The elastic constant C12, lattice parameter a and density of crystals with the zinc-blende structure from calculation

We calculated the elastic constant C12, lattice parameter a and density of 16 crystals with the zinc-blende structure with PET-OMAD-S, using UPET, and collected the results in the table below.

```
crystal  C12 (GPa)   a (Å)  density (g/cm³)
WC             265  4.6645           12.818
TaC            199  4.7921           11.646
BeO            149  3.8024            3.022
ZrC            130  5.0465            5.335
ScN            123  4.8391            3.456
InN            111  4.9907            6.884
PtGe           110  5.5404           10.456
BAs             79  4.7778            5.221
GaSi            64  5.5761            3.747
AlP             64  5.4707            2.351
ZnSe            51  5.6351            5.356
CuBr            51  5.5872            5.463
CuI             43  5.9565            5.985
GeSn            38  6.1101            5.572
GaSb            37  6.1100            5.576
CdTe            35  6.4961            5.816
```

The highest elastic constant C12 in the table was found for WC, at 265 GPa, and the lowest for CdTe, at 35 GPa. Crystals with a higher elastic constant C12 mostly showed a smaller lattice parameter a. The comparison of ZrC with BAs ran counter to this: an elastic constant C12 of 130 GPa against 79 GPa came with a lattice parameter a of 5.0465 Å against 4.7778 Å, so the lattice parameter a of ZrC was larger. Averaged over the 3 crystals that contain carbon, the elastic constant C12 was 198 GPa. The remaining crystals averaged 73 GPa.